Table of maximum shift of a host atom and defect formation energy for point defects in crystals that contain magnesium

Here you will find 11 point defects in crystals that contain magnesium, each with its maximum shift of a host atom and defect formation energy as calculated in UPET 0.3.1 at the PET-MAD-S 1.6 level.

| crystal | crystal structure | defect | max. shift of a host atom (Å) | defect formation energy (eV) |
|---|---|---|---|---|
| MgS | rock salt | Mg vacancy, cell of 31 atoms | 0.07 | 5.58 |
| MgCu4Sn | F-43m | Mg-on-Sn antisite, cell of 24 atoms | 0.05 | -0.17 |
| CaMg14Nb | P-6m2 | Ca interstitial, cell of 49 atoms | 4.36 | 1.14 |
| Li2Mg3As2Se | P4/mmm | As vacancy, cell of 31 atoms | 0.54 | 1.83 |
| Mg2TeSe | Pmn2_1 | Se-on-Te antisite, cell of 32 atoms | 0.17 | -0.79 |
| Mg2ZnAg | Heusler | Mg-on-Zn antisite, cell of 32 atoms | 0.10 | 0.23 |
| Ba2MgP2 | Ibam | Li interstitial, cell of 31 atoms | 0.33 | -0.01 |
| MgAl2 | Cmmm | B interstitial, cell of 37 atoms | 0.21 | 0.79 |
| BaMg4Si3 | P4/mmm | Mg interstitial, cell of 33 atoms | 0.13 | 1.33 |
| Mg2SeS | C2/m | Se vacancy, −2.4% biaxial strain in the (11-20) plane, cell of 71 atoms | 0.26 | 2.99 |
| LiMg14Sn | Amm2 | Mg vacancy (site 6 of 7), cell of 31 atoms | 0.08 | 0.87 |

Looking at the defect formation energy, the Se-on-Te antisite in Mg2TeSe is at the low end of the table with -0.79 eV and the Mg vacancy in MgS at the high end with 5.58 eV. Sorting the crystals by defect formation energy does not bring any clear order into the maximum shift of a host atom. Each defect is neutral, and its energy is taken relative to the pure elements, with which atoms are exchanged.